Density and Young's modulus across crystals of space group P-4m2

For 13 crystals of space group P-4m2 I calculated the density and Young's modulus with LDA, using SIESTA. The results are in the table below. The mean atomic mass needs no calculation and follows directly from each formula.

```
crystal   density (g/cm³)  mean atomic mass (u)  Young's modulus (GPa)
Pt2NCl              12.45                109.90                   48.6
FeCoTe2              7.63                 92.49                   73.8
GeSnPb2              7.32                151.44                   45.0
In2BiAs              6.59                128.39                   49.5
In2BiSb              6.54                140.09                   47.2
LiAgSnN2             6.41                 52.31                  119.5
In2BiP               6.34                117.40                   52.2
Cd2TeSe              5.93                107.85                   39.9
MgHgSe2              5.91                 95.71                   34.8
ZnSnAs2              5.57                 83.48                   82.6
Cd2SeS               5.42                 83.96                   45.7
AlInAs2              4.83                 72.91                   88.0
InBP2                4.49                 46.89                  148.2
```

I see a general tendency for a higher mean atomic mass to go with a lower Young's modulus. In2BiAs does not fit the trend. Compared with MgHgSe2, its mean atomic mass is higher (128.39 u against 95.71 u), while its Young's modulus is higher (49.5 GPa against 34.8 GPa). A further case is In2BiP compared with Cd2SeS. Its mean atomic mass is higher (117.40 u versus 83.96 u), and still the Young's modulus comes out higher for In2BiP, at 52.2 GPa against 45.7 GPa for Cd2SeS. Of all entries, InBP2 has the highest Young's modulus, at 148.2 GPa, and MgHgSe2 has the lowest, at 34.8 GPa.